Here we consider 20 silicon vacancies and report their maximum shift of a host atom and outward shift of the neighbours, which were calculated at the PBEsol level with VASP.

| crystal | crystal structure | defect | max. shift of a host atom (Å) | mean outward shift of neighbours (Å) |
|---|---|---|---|---|
| Si3N4 | P31c | Si vacancy (site 1 of 2), cell of 27 atoms | 1.1 | 0.47 |
| HfSi2GeO8 | I-4 | Si vacancy (site 1 of 2), cell of 23 atoms | 0.4 | 0.31 |
| MgSiN2 | Pna2_1 | Si vacancy, cell of 31 atoms | 0.3 | 0.21 |
| WSiC2 | P3m1 | Si vacancy (site 1 of 2), cell of 31 atoms | 0.2 | 0.20 |
| LiSi2N3 | Cmc2_1 | Si vacancy, cell of 35 atoms | 0.3 | 0.15 |
| Si3Ge3N8 | P-6 | Si vacancy, cell of 27 atoms | 0.2 | 0.09 |
| Si5GeN8 | Pm | Si vacancy (site 2 of 5), cell of 27 atoms | 0.1 | 0.06 |
| ZrHfSi2O8 | I-4m2 | Si vacancy (site 1 of 2), cell of 35 atoms | 0.1 | 0.05 |
| Si5CN8 | I-4 | Si vacancy (site 2 of 2), cell of 55 atoms | 0.1 | 0.00 |
| Co3PdSi4 | R3 | Si vacancy (next to 6 Co, 1 Pd and 6 Si), cell of 31 atoms | 0.2 | -0.01 |
| TiCoNiSi6 | P3m1 | Si vacancy (next to 1 Co, 3 Ni and 6 Si), cell of 35 atoms | 0.1 | -0.02 |
| WMo3Si8 | C2/m | Si vacancy (site 2 of 4), cell of 35 atoms | 0.1 | -0.02 |
| Ti3MoSi8 | C222 | Si vacancy (next to 5 Si and 5 Ti), cell of 35 atoms | 0.1 | -0.04 |
| CrSi2 | P6_222 | Si vacancy, cell of 26 atoms | 0.2 | -0.05 |
| Na2Si2Se5 | Cmcm | Si vacancy (site 1 of 2), cell of 35 atoms | 0.9 | -0.07 |
| ZrSiS | P4/nmm | Si vacancy, −2.4% biaxial strain in the (001) plane, cell of 23 atoms | 0.1 | -0.07 |
| AlSiP3 | Pnma | Si vacancy, cell of 39 atoms | 0.2 | -0.13 |
| YSi2 | P6/mmm | Si vacancy, cell of 23 atoms | 0.2 | -0.17 |
| Si3Sn | P-4m2 | Si vacancy (next to 4 Si), cell of 31 atoms | 0.5 | -0.45 |
| Si4C | R3m | Si vacancy (site 1 of 8), cell of 29 atoms | 0.5 | -0.48 |

Of all entries, the Si vacancy in Si3N4 shows the largest outward shift of the neighbours and the Si vacancy in Si4C the smallest. The outward shift of the neighbours does not follow the maximum shift of a host atom in any recognizable way across these crystals. The mean outward shift of the neighbours is 0.16 Å among the 6 crystals that contain nitrogen and -0.07 Å among the remaining ones.